Here is a table of 13 crystals that contain carbon with their bulk modulus, minimum optical phonon frequency, density and elastic constant C11, all calculated with PET-MAD-S 1.6 in UPET 0.3.1.

| crystal | structure | bulk modulus (GPa) | min. optical phonon at Γ (cm⁻¹) | density (g/cm³) | C11 (GPa) |
|---|---|---|---|---|---|
| NbV2Mo2C5 | I4/mmm | 261.37 | -128 | 7.4 | 426 |
| Zr2NbMo2C5 | I4/mmm | 252.86 | -47 | 7.6 | 414 |
| Ta2GeSnC2 | P3m1 | 141.05 | 60 | 9.4 | 182 |
| RbTi2PC | P4mm | 48.30 | 71 | 3.2 | 106 |
| SiSn2C5 | P3m1 | 154.71 | 73 | 5.5 | 167 |
| Ta2NbC3 | P-3m1 | 239.59 | 83 | 12.2 | 410 |
| GeSn4C3 | P-43m | 100.40 | 92 | 6.4 | 148 |
| HfWC2 | P4/mmm | 295.26 | 104 | 14.4 | 478 |
| ZrW2C3 | P-3m1 | 286.88 | 104 | 12.3 | 473 |
| TaMo2CN2 | P3m1 | 267.70 | 127 | 10.9 | 472 |
| Sc3GaC | Pm-3m | 108.57 | 135 | 4.1 | 255 |
| Ti5C2N3 | R-3m | 259.23 | 137 | 5.2 | 481 |
| NbVC | I-4m2 | 185.40 | 181 | 6.7 | 405 |

The highest elastic constant C11 in the table belongs to Ti5C2N3 (481 GPa), and the lowest to RbTi2PC (106 GPa). The bulk modulus and the elastic constant C11 broadly move together here. A higher bulk modulus usually means a higher elastic constant C11, though not in every case. SiSn2C5 and Sc3GaC are a case where the trend breaks. Although SiSn2C5 has the higher bulk modulus, at 154.71 GPa versus 108.57 GPa, its elastic constant C11 is lower, at 167 GPa versus 255 GPa. Averaged over the 3 entries that contain tin, the elastic constant C11 is 166 GPa, compared with 392 GPa for the remaining ones. A quick note on reading the phonon table: imaginary frequencies are listed as negative numbers, and any one of them means the structure isn't stable in this form.